For 18 crystals that contain gallium, we calculated the band gaps with LDA as implemented in SIESTA. The calculations used structures that had previously been relaxed with PBEsol. The mean atomic mass follows from the formula alone and does not come from the calculations. LDA usually gives band gaps that are smaller than those measured.

```
crystal	structure	mean atomic mass (u)	band gap (eV)
Al2GaBN4	Cm	23.82	3.607
Al4GaN5	R-3m	24.77	3.026
Ga2CdS4	I-4	54.30	2.247
Y3ScGa2N6	Cm	44.60	1.780
ScGaCu2O4	P312	38.22	1.722
Ga5InN6	R3	45.62	1.497
GaP	zinc blende	50.35	1.471
Al3GaAs3P	R3m	50.80	1.227
Al2GaInP4	R3m	45.30	1.127
AlGaP2Se8	C2	65.87	0.864
Ga2BP3	P3m1	40.53	0.766
Ga2AgAuS4	P222_1	71.57	0.509
Ga2In3N5	Cm	55.39	0.277
AlGaW4C2	P-6m2	107.01	0.000
Hf2GaPt	Pmmm	155.45	0.000
AlGaIn4As6	P3m1	83.79	0.000
Li2GaRh	F-43m	46.63	0.000
GaRu	CsCl type	85.40	0.000
```

For the 5 crystals that contain nitrogen, the mean band gap is 2.037 eV. The remaining crystals average 0.764 eV. The mean atomic mass mostly decreases as the band gap increases, so a larger band gap usually means a lower mean atomic mass. The tendency does not hold for Ga2CdS4 and Ga2BP3. Although Ga2CdS4 has a larger band gap, 2.247 eV compared with 0.766 eV, its mean atomic mass of 54.30 u is higher than the 40.53 u of Ga2BP3.